The table below lists the electron affinity, band gap and mean nearest-neighbour distance of 10 films with (010) faces. All values were calculated with r2SCAN in GPAW.

```
crystal,crystal structure,film,electron affinity (eV),band gap (eV),mean nearest-neighbour distance (Å)
Si2GeC5(010),Cm,6.0 Å,4.71,0.57,1.629
AlGa4As5(010),Cm,8.1 Å,3.97,1.37,2.438
ZnSiAsP(010),Cc,3.9 Å,4.32,1.53,2.251
CaF2(010),Pmc2_1,8.3 Å,1.89,6.43,2.228
Si2GeN4(010),P2_1/m,7.4 Å,4.69,1.33,1.706
BaSnS2(010),P2_1/c,18.7 Å,1.84,2.18,2.700
AlGa2As3(010),Imm2,6.0 Å,4.93,0.60,2.442
AlGaS3(010),Cc,9.6 Å,4.26,2.40,2.234
Ga3As2P(010),Imm2,5.9 Å,4.80,0.67,2.402
ZnCdSeS(010),Pmc2_1,14.1 Å,4.01,1.86,2.412
```

The mean nearest-neighbour distance ranges from 1.629 Å for Si2GeC5(010) to 2.700 Å for BaSnS2(010). No clear trend links the mean nearest-neighbour distance to the electron affinity here. With an electron affinity of 4.71 eV, Si2GeC5(010) is close to Ga3As2P(010) at 4.80 eV. Its mean nearest-neighbour distance of 1.629 Å, however, lies well apart from the 2.402 Å of Ga3As2P(010).